## Table of volume per atom and density of states at the Fermi level for crystals of space group R-3m

Below are the volume per atom and density of states at the Fermi level of 6 crystals of space group R-3m. These were computed, not measured. We used PBE as run in CP2K. We did not calculate the mean atomic mass. We read it off the chemical formula.

| crystal | volume per atom (Å³) | mean atomic mass (u) | DOS at the Fermi level (states/eV per atom) |
|---|---|---|---|
| CoPdSi2Ge2 | 15.782 | 61.1 | 0.3 |
| CaGa2 | 25.412 | 59.8 | 0.6 |
| CoNiSi2Ge2 | 14.311 | 53.2 | 0.2 |
| ScNbC2 | 11.741 | 40.5 | 0.2 |
| NiCuSi4 | 14.369 | 39.1 | 0.3 |
| FeCuSi4 | 13.820 | 38.6 | 0.3 |

Of all the crystals, CaGa2 reached the largest volume per atom: 25.412 Å³. ScNbC2 had the smallest volume per atom: 11.741 Å³. Density of states at the Fermi level and volume per atom tended to rise together. A higher density of states at the Fermi level usually came with a larger volume per atom. The tendency failed for FeCuSi4 and CoNiSi2Ge2. FeCuSi4 had a higher density of states at the Fermi level (0.3 states/eV per atom against 0.2 states/eV per atom). But its volume per atom of 13.820 Å³ was smaller than the 14.311 Å³ of CoNiSi2Ge2.